# Computed mean nearest-neighbour distance, density and density of states near the Fermi level of selected crystals that contain arsenic

Listed here are 10 crystals that contain arsenic with their mean nearest-neighbour distance, density and density of states near the Fermi level. The values were calculated with PBEsol, using GPAW 26.7.0. The mean atomic mass is not a calculated result but follows directly from the formula.

| crystal | structure | mean nearest-neighbour distance (Å) | density (g/cm³) | DOS within 0.2 eV of the Fermi level (states/eV per atom) | mean atomic mass (u) |
|---|---|---|---|---|---|
| ZnSn5BiAsP2 | Amm2 | 2.6107 | 6.481 | 0.4 | 100.48 |
| Cu4SbAs | P4mm | 2.5100 | 8.390 | 0.3 | 75.14 |
| CdSn2As2 | R-3m | 2.7760 | 6.956 | 0.3 | 99.93 |
| Zr2SiAs | Pmn2_1 | 2.6573 | 6.633 | 0.4 | 71.36 |
| CaBAs | C2/m | 2.2633 | 3.389 | 0.7 | 41.94 |
| Cu3As | Cu3Au type | 2.6157 | 8.712 | 0.3 | 66.39 |
| NbAs | P6_3/mmc | 2.6104 | 8.049 | 0.5 | 83.91 |
| Zn3AsP | Cmme | 2.4468 | 5.352 | 0.2 | 60.41 |
| Ti4ZnAs4Se | I4/mmm | 2.4997 | 5.450 | 0.8 | 63.55 |
| CsZn4Sb2As | P4/mmm | 2.8020 | 5.824 | 0.1 | 89.11 |

No crystal in the table exceeds the mean nearest-neighbour distance of CsZn4Sb2As, which is 2.8020 Å, and none falls below that of CaBAs, which is 2.2633 Å. Crystals with a larger mean nearest-neighbour distance tend to have a higher mean atomic mass as well, although the relation is not strict. One exception is Zr2SiAs: its mean nearest-neighbour distance of 2.6573 Å is larger than the 2.6107 Å of ZnSn5BiAsP2, but its mean atomic mass, 71.36 u, is lower than that of ZnSn5BiAsP2, 100.48 u. Another exception concerns Cu3As and Cu4SbAs. Of the two, Cu3As has the larger mean nearest-neighbour distance, 2.6157 Å as opposed to 2.5100 Å, whereas its mean atomic mass is lower: 66.39 u for Cu3As and 75.14 u for Cu4SbAs. Although the mean nearest-neighbour distance of ZnSn5BiAsP2 (2.6107 Å) is close to that of Cu3As (2.6157 Å), the mean atomic mass is 100.48 u for the one and 66.39 u for the other.